### Crystals that contain rhodium compared by density of states near the Fermi level, formation energy and mean nearest-neighbour distance

The table lists the density of states near the Fermi level, formation energy and mean nearest-neighbour distance of 13 crystals that contain rhodium. All values were calculated with RPBE in SIESTA.

| crystal | DOS within 0.2 eV of the Fermi level (states/eV per atom) | formation energy (eV/atom) | mean nearest-neighbour distance (Å) |
|---|---|---|---|
| Co3Rh (Cmmm) | 1.3 | 0.054 | 2.58 |
| TaRhW2 (P4/mmm) | 1.0 | 0.032 | 2.71 |
| TaRhRu2 (P4/mmm) | 1.0 | −0.335 | 2.76 |
| TaCo2Rh (P4/mmm) | 0.9 | −0.294 | 2.65 |
| Co4AgRh (P-6) | 0.9 | 0.222 | 2.58 |
| La2CdRh2 (P4/mbm) | 0.8 | −0.643 | 2.96 |
| LiLa2Rh2 (P4/mbm) | 0.7 | −0.516 | 2.96 |
| La2InRh2 (P4/mbm) | 0.6 | −0.692 | 2.97 |
| TaAl2Rh (P4/mmm) | 0.5 | −0.482 | 2.79 |
| RhW (P4/mmm) | 0.5 | −0.148 | 2.77 |
| Al2CoRh (P4/mmm) | 0.4 | −0.802 | 2.56 |
| LaRhSi3 (I4mm) | 0.4 | −0.788 | 2.57 |
| Al5NiCu2Rh2 (C2/m) | 0.3 | −0.570 | 2.50 |

Co3Rh has the highest density of states near the Fermi level in the table, at 1.3 states/eV per atom. Al5NiCu2Rh2 has the lowest, at 0.3 states/eV per atom. Crystals with a higher formation energy mostly have a higher density of states near the Fermi level as well. The tendency has exceptions.

RhW has a higher formation energy than La2CdRh2, at −0.148 eV/atom against −0.643 eV/atom. Yet its density of states near the Fermi level is lower, at 0.5 states/eV per atom against 0.8 states/eV per atom. The mean density of states near the Fermi level is 0.4 states/eV per atom for the 3 crystals that contain aluminium. It is 0.8 states/eV per atom for the remaining ones.